## Lattice parameter a and band gap of crystals of space group Pmm2 that contain arsenic from calculation

For 14 crystals of space group Pmm2 that contain arsenic, the lattice parameter a and band gap given in the table were obtained from r2SCAN calculations performed with GPAW.

\begin{tabular}{lrr}
\hline
crystal & a (Å) & band gap (eV) \\
\hline
In2B2Sb3As & 3.9979 & 0.00 \\
TaNb3Bi2As2 & 3.6050 & 0.00 \\
TaWMo2As2P2 & 3.3007 & 0.00 \\
GaInBiAs & 4.3528 & 0.00 \\
TaCd2SbAs4 & 4.2169 & 0.00 \\
GaIn3Sb2As2 & 4.3820 & 0.00 \\
Nb4AsP3 & 3.3587 & 0.00 \\
GaTlAsP & 4.1007 & 0.00 \\
InTlAsP & 4.2846 & 0.00 \\
GaIn5As6 & 4.2623 & 0.15 \\
AlIn7As8 & 4.2755 & 0.35 \\
AlGaSbAs & 4.1876 & 0.49 \\
AlTlAsP & 4.1071 & 0.51 \\
AlGa3SbAs3 & 4.0989 & 0.79 \\
\hline
\end{tabular}

The lattice parameter a ranges from 3.3007 Å for TaWMo2As2P2 to 4.3820 Å for GaIn3Sb2As2. In this set of crystals, knowing the lattice parameter a gives little indication of the band gap. Averaged over the 3 crystals that contain tantalum, the lattice parameter a is 3.7075 Å, compared with 4.1280 Å for the others.